Calculated densities of states near the Fermi level of 11 crystals that contain nitrogen (TPSS, VASP). Geometries come from a prior relaxation with PBEsol. Unlike the other columns, the mean atomic mass is taken from the formula.

| crystal | structure | DOS within 0.2 eV of the Fermi level (states/eV per atom) | mean atomic mass (u) |
|---|---|---|---|
| TaMoN2 | P4/mmm | 0.55 | 76 |
| TaNb3N4 | P3m1 | 0.27 | 64 |
| Hf3TiN2 | Amm2 | 0.43 | 102 |
| NbN | WC type | 0.11 | 53 |
| B2AsN | R3m | 0.05 | 28 |
| Nb2AsNO | P2/m | 0.52 | 58 |
| GaBPN | Cm | 0.14 | 31 |
| AlBPN | Cm | 0.13 | 21 |
| MnBeN2 | P6_3/mmc | 0.34 | 23 |
| TiMo4N5 | R-3m | 0.60 | 50 |
| TaN | P-62m | 0.09 | 97 |

The highest density of states near the Fermi level belongs to TiMo4N5, at 0.60 states/eV per atom. The lowest density of states near the Fermi level belongs to B2AsN, at 0.05 states/eV per atom. No clear link between density of states near the Fermi level and mean atomic mass appears in these data. Averaged over the 3 crystals that contain boron, the density of states near the Fermi level is 0.11 states/eV per atom. Over the others it is 0.36 states/eV per atom.